Calculations with PET-OMat-S in UPET 0.3.1 supply the maximum zone-centre phonon frequency without LO shift and formation energy of the 14 crystals of space group Cm shown below.

| crystal | max. phonon at Γ, no LO shift (cm⁻¹) | formation energy (eV/atom) |
|---|---|---|
| SnC7 | 1423.26 | 0.685 |
| W2SiGe3 | 415.72 | 0.326 |
| GaIn2SbN4 | 584.60 | 0.159 |
| Si7Ge4Sn | 454.26 | 0.069 |
| GaIn3N4 | 589.17 | -0.064 |
| TaNb3Bi2As2 | 268.40 | -0.111 |
| Ga2In4As3P3 | 324.90 | -0.261 |
| Na2Au2GePb | 180.05 | -0.279 |
| Ga5SbAs4 | 248.52 | -0.280 |
| Ga4SbP3 | 356.03 | -0.303 |
| AlGa6SbAs6 | 341.30 | -0.303 |
| AlGa4InAs6 | 333.70 | -0.324 |
| Ta5VC2N4 | 749.38 | -0.882 |
| Al4GaBN6 | 899.45 | -1.115 |

The values of formation energy lie between -1.115 eV/atom, found for Al4GaBN6, and 0.685 eV/atom, found for SnC7. The values of the maximum zone-centre phonon frequency without LO shift and those of the formation energy vary independently of one another, as far as this table shows. The mean formation energy is -0.581 eV/atom for the 3 crystals that contain aluminium, as against -0.086 eV/atom for the rest of the table. Some of these crystals exist only on paper, and calculations of this type do not indicate whether all of them can be produced.